## Table: density and mean nearest-neighbour distance of crystals that contain tantalum

The following table covers 8 crystals that contain tantalum. It shows their calculated density and mean nearest-neighbour distance, obtained with PET-MAD-S 1.6 in UPET 0.3.1. Unlike the other columns, the mean atomic mass was not computed. It is simply read off from the formula.

```
crystal     structure  density (g/cm³)  mean nearest-neighbour distance (Å)  mean atomic mass (u)
TaVSe5           Cmmm            4.021                                 2.38                 89.54
Mg4Ta2O9        P-3c1            6.215                                 1.97                 40.21
Sc2TaNbN4        P3m1            8.046                                 2.20                 52.47
TaNb3N4         P-6m2           10.030                                 2.21                 64.46
ZrHfTa2Si2       Fmm2           10.999                                 2.66                114.63
TaWMo            Fmm2           15.480                                 2.73                153.58
Ta5NbPtIr        Pmm2           16.999                                 2.63                173.12
TaOs             Imma           19.243                                 2.70                185.59
```

TaWMo has the largest mean nearest-neighbour distance in the table, 2.73 Å. At the other end, Mg4Ta2O9 has the smallest mean nearest-neighbour distance, 1.97 Å. For most crystals here, the mean atomic mass and the mean nearest-neighbour distance change in the same direction. A higher mean atomic mass usually comes with a larger mean nearest-neighbour distance. Ta5NbPtIr and ZrHfTa2Si2 go against this tendency. Ta5NbPtIr has the higher mean atomic mass of the two (173.12 u and 114.63 u), but its mean nearest-neighbour distance of 2.63 Å is smaller than that of ZrHfTa2Si2, which is 2.66 Å.